### Computed density, volume per atom and formation energy across crystals that contain platinum

Here are calculated values for 13 crystals that contain platinum, covering density, volume per atom and formation energy, obtained with SevenNet-l3i5 using SevenNet. The mean atomic mass given in the table is derived from the formula alone.

| crystal | structure | density (g/cm³) | volume per atom (Å³) | formation energy (eV/atom) | mean atomic mass (u) |
|---|---|---|---|---|---|
| Al8Co6CuPt | Pmmm | 7.029 | 12.23 | −0.645 | 51.76 |
| PdPtTe4 | C2/m | 8.728 | 25.74 | −0.386 | 135.32 |
| TiPtSi | F222 | 9.830 | 15.26 | −0.741 | 90.34 |
| Mg3Ga2Pt3 | Pmm2 | 10.272 | 16.12 | −0.597 | 99.70 |
| Fe2Ni5Pt | P4/mmm | 10.595 | 11.76 | −0.100 | 75.03 |
| Cu6PtRh | P-6m2 | 11.105 | 12.70 | −0.061 | 84.91 |
| CdPtPb | P-42m | 11.528 | 24.71 | −0.230 | 171.56 |
| HfNi3PtSi | P3m1 | 11.772 | 13.58 | −0.524 | 96.29 |
| HfPtGe2 | Pmn2_1 | 11.835 | 18.20 | −0.567 | 129.71 |
| Ni2PtSn | Heusler | 12.679 | 14.12 | −0.231 | 107.79 |
| Cu2PdPt | C2/m | 12.809 | 13.89 | −0.117 | 107.15 |
| CoNi2Pt3 | C2/m | 15.521 | 13.58 | −0.032 | 126.93 |
| Ta2CuPt | P4/mmm | 15.954 | 16.15 | −0.195 | 155.13 |

Crystals with a larger volume per atom tend to have a higher mean atomic mass as well, though the trend is not strict. The trend breaks for TiPtSi relative to CoNi2Pt3, where a larger volume per atom (15.26 Å³ rather than 13.58 Å³) comes with a mean atomic mass that is lower, namely 90.34 u rather than 126.93 u. A further case that does not fit is Mg3Ga2Pt3 compared with Ni2PtSn: even with the larger volume per atom of the two, 16.12 Å³ against 14.12 Å³, Mg3Ga2Pt3 shows a lower mean atomic mass of 99.70 u, while Ni2PtSn sits at 107.79 u. Mg3Ga2Pt3 and Ta2CuPt have nearly the same volume per atom (16.12 Å³ and 16.15 Å³), yet their mean atomic mass differs clearly, at 99.70 u and 155.13 u.